Electron affinity, band gap and ionisation energy of films that contain silicon

The table below covers 6 films that contain silicon and gives the electron affinity, band gap and ionisation energy of each. HSE06 calculations in Quantum ESPRESSO 7.5 supply every value. Before these calculations, we relax all crystal structures with r2SCAN.

```json
[
  {"crystal": "TiSiO4(010)", "crystal structure": "Cmmm", "film": "12.6 Å", "electron affinity (eV)": 6.149, "band gap (eV)": 2.62, "ionisation energy (eV)": 8.77},
  {"crystal": "CrSi2(0001)", "crystal structure": "P6_222", "film": "10.5 Å", "electron affinity (eV)": 3.896, "band gap (eV)": 0.32, "ionisation energy (eV)": 4.21},
  {"crystal": "TiSi3C4(11-20)", "crystal structure": "P3m1", "film": "6.3 Å", "electron affinity (eV)": 3.422, "band gap (eV)": 1.95, "ionisation energy (eV)": 5.37},
  {"crystal": "SiO2(001)", "crystal structure": "rutile", "film": "12.1 Å", "electron affinity (eV)": 3.358, "band gap (eV)": 4.43, "ionisation energy (eV)": 7.79},
  {"crystal": "La3SiI5(001)", "crystal structure": "P-1", "film": "9.1 Å", "electron affinity (eV)": 3.239, "band gap (eV)": 1.05, "ionisation energy (eV)": 4.28},
  {"crystal": "SiC(100)", "crystal structure": "C2/m", "film": "10.0 Å", "electron affinity (eV)": 3.089, "band gap (eV)": 1.56, "ionisation energy (eV)": 4.65}
]
```

The band gap ranges from 0.32 eV for CrSi2(0001) to 4.43 eV for SiO2(001). In most cases, a crystal whose band gap is larger also has a higher ionisation energy. SiO2(001) and TiSiO4(010) run against this tendency: SiO2(001) has the larger band gap (4.43 eV against 2.62 eV), yet its ionisation energy is lower (7.79 eV against 8.77 eV).